Below are 10 point defects in crystals that contain indium with their density of states near the Fermi level, change in volume per atom and substitution energy. All values are calculated: r2SCAN+SOC, run in the unnamed code.

| crystal | crystal structure | defect | DOS within 0.4 eV of the Fermi level (states/eV per atom) | change in volume (%) | substitution energy (eV) |
|---|---|---|---|---|---|
| InNi | CsCl type | Al-doped, cell of 32 atoms | 0.5 | -1.234 | -0.77 |
| InMo6As | Pm-3 | Ga-doped, cell of 32 atoms | 0.5 | -1.160 | -1.46 |
| Sc9ZrIn2 | P4/mmm | Hf-doped, cell of 24 atoms | 1.3 | -0.467 | -0.01 |
| Zr6In2Co | P-62m | Hf-doped, cell of 27 atoms | 1.1 | -0.232 | 0.17 |
| Ti3In | P6_3/mmc | Cd-doped, cell of 24 atoms | 1.2 | -0.155 | 0.96 |
| In2Pt | antifluorite | Hg-doped, cell of 24 atoms | 0.4 | -0.022 | 0.77 |
| InRh | CsCl type | Sn-doped, cell of 32 atoms | 0.5 | 0.127 | 0.38 |
| InNi3Sn2 | P6/mmm | Pb-doped, cell of 36 atoms | 0.4 | 0.485 | 0.83 |
| In2Ni3Se2 | R-3m | Te-doped, cell of 28 atoms | 0.5 | 1.484 | 0.88 |
| Ti2InN | P6_3/mmc | B-doped, cell of 32 atoms | 0.5 | 1.673 | 2.26 |

Where the substitution energy is higher, the change in volume per atom is mostly larger as well. Cd-doped Ti3In and Sn-doped InRh go against this. Cd-doped Ti3In has the higher substitution energy (0.96 eV against 0.38 eV), yet its change in volume per atom is smaller: -0.155 % against 0.127 %. Neutral defects only. Each energy is for atoms exchanged with the pure elements.